This table gives calculated values of the densities of states near the Fermi level for 16 crystals of two elements. The calculations used PBEsol as implemented in GPAW. The geometries come from an earlier relaxation with PBE. Unlike the other columns, the mean atomic mass is not calculated but taken from the formula of each crystal.

\begin{tabular}{lrr}
\hline
crystal & mean atomic mass (u) & DOS within 0.2 eV of the Fermi level (states/eV per atom) \\
\hline
TiH2 (I4/mmm) & 16.63 & 0.42 \\
TiH2 (fluorite) & 16.63 & 0.58 \\
VO2 (rutile) & 27.65 & 0.51 \\
TiSi2 (Fddd) & 34.68 & 0.37 \\
Al3Cu (P6\_3/mmc) & 36.12 & 0.42 \\
PdF2 (P4\_2/mnm) & 48.14 & 0.80 \\
TeS3 (Im-3m) & 55.95 & 0.60 \\
MoSi (P2\_13) & 62.02 & 0.69 \\
ZnCu (CsCl type) & 64.46 & 0.25 \\
Sr3Ca (Cu3Au type) & 75.73 & 1.26 \\
MoAs (Pnma) & 85.44 & 0.63 \\
HfSi (Pnma) & 103.29 & 0.22 \\
Ta3Te4 (C2/m) & 150.46 & 0.51 \\
W2Mo (Cmmm) & 154.54 & 0.53 \\
W4Mo (I4/m) & 166.26 & 0.49 \\
FePt9 (P-6m2) & 181.16 & 1.51 \\
\hline
\end{tabular}

Among these crystals, the density of states near the Fermi level is highest for FePt9 and lowest for HfSi, at 1.51 states/eV per atom and 0.22 states/eV per atom respectively. No consistent pattern links the density of states near the Fermi level to the mean atomic mass in these data.